**Log entry: density and lattice parameter c of crystals of the NiAs type**

The numbers in this table are calculated, not measured: density and lattice parameter c for 12 crystals of the NiAs type, from MACE-MPA-0 runs in MACE 0.3.16.

```json
[
  {"crystal": "CoNi", "density (g/cm³)": 8.90, "c (Å)": 8.1457},
  {"crystal": "NiB", "density (g/cm³)": 6.89, "c (Å)": 3.5429},
  {"crystal": "LaH", "density (g/cm³)": 6.43, "c (Å)": 6.5603},
  {"crystal": "CrTe", "density (g/cm³)": 6.39, "c (Å)": 6.3876},
  {"crystal": "CrAs", "density (g/cm³)": 6.39, "c (Å)": 5.8404},
  {"crystal": "LaAs", "density (g/cm³)": 5.91, "c (Å)": 7.5156},
  {"crystal": "BaO", "density (g/cm³)": 5.88, "c (Å)": 6.6939},
  {"crystal": "ScTe", "density (g/cm³)": 5.60, "c (Å)": 6.9987},
  {"crystal": "LaS", "density (g/cm³)": 5.45, "c (Å)": 7.5985},
  {"crystal": "MgTe", "density (g/cm³)": 4.74, "c (Å)": 6.8621},
  {"crystal": "MgSe", "density (g/cm³)": 4.07, "c (Å)": 6.4816},
  {"crystal": "MgS", "density (g/cm³)": 2.63, "c (Å)": 6.2042}
]
```

We see no clear connection between lattice parameter c and density for these crystals. In the series MgS 2.63 g/cm³, MgSe 4.07 g/cm³, MgTe 4.74 g/cm³, one element moves down its group and the density increases at every step. Splitting the table: the 3 crystals that contain magnesium average 3.81 g/cm³ in density, the rest 6.43 g/cm³. The density runs from 2.63 g/cm³ for MgS up to 8.90 g/cm³ for CoNi.